# Calculated transverse speed of sound, bulk modulus and volume per atom for crystals that contain sulfur

Listed here are 17 crystals that contain sulfur together with their transverse speed of sound, bulk modulus and volume per atom, which were obtained from PET-OMat-S calculations in UPET.

| crystal | structure | transverse speed of sound (km/s) | bulk modulus (GPa) | volume per atom (Å³) |
|---|---|---|---|---|
| Ba4Se3S | Pm-3m | 2.15 | 36.68 | 36.482 |
| Pb4TeSe2S | Pmmm | 1.67 | 44.43 | 30.622 |
| Cd5TeSe3S | Pm | 1.71 | 43.30 | 30.327 |
| Zn2Cd3Te2Se2S | Cm | 1.85 | 44.69 | 28.678 |
| Zn2Cd2TeSeS2 | Amm2 | 2.04 | 49.75 | 26.242 |
| Na2FeSnS4 | I-42m | 1.72 | 36.74 | 25.340 |
| MgCdS2 | P-4m2 | 2.33 | 53.82 | 24.577 |
| Zn2Hg2SeS3 | P3m1 | 1.89 | 53.65 | 24.348 |
| MgZn2CdSe2S2 | P2 | 2.31 | 54.57 | 24.070 |
| Zn6Cd2TeSeS6 | Pm | 2.33 | 57.18 | 23.214 |
| Zn3Ga3SbAs2S3 | Cm | 2.70 | 57.49 | 23.157 |
| Ga2AgAsS2 | I-4m2 | 2.36 | 59.05 | 22.844 |
| Mg3Ag2S4 | P-43m | 2.08 | 50.30 | 22.711 |
| AlGaS3 | Cc | 2.81 | 28.03 | 22.670 |
| TiNbS4 | P2_1/c | 3.56 | 67.99 | 19.662 |
| Cr2CdS4 | spinel | 2.41 | 77.38 | 19.612 |
| NaLi5S3 | Imm2 | 3.29 | 36.11 | 16.946 |

- With 36.482 Å³, Ba4Se3S shows the largest volume per atom in the table, while the smallest volume per atom, 16.946 Å³, belongs to NaLi5S3.
- In most cases, a higher transverse speed of sound goes together with a smaller volume per atom.
- One deviation concerns Ba4Se3S and Na2FeSnS4, where the transverse speed of sound is higher for Ba4Se3S (2.15 km/s, compared with 1.72 km/s for Na2FeSnS4) but the volume per atom of Ba4Se3S (36.482 Å³) is larger than that of Na2FeSnS4 (25.340 Å³).
- On average, crystals that contain selenium (8 of them) show a volume per atom of 27.998 Å³, and the others one of 21.947 Å³.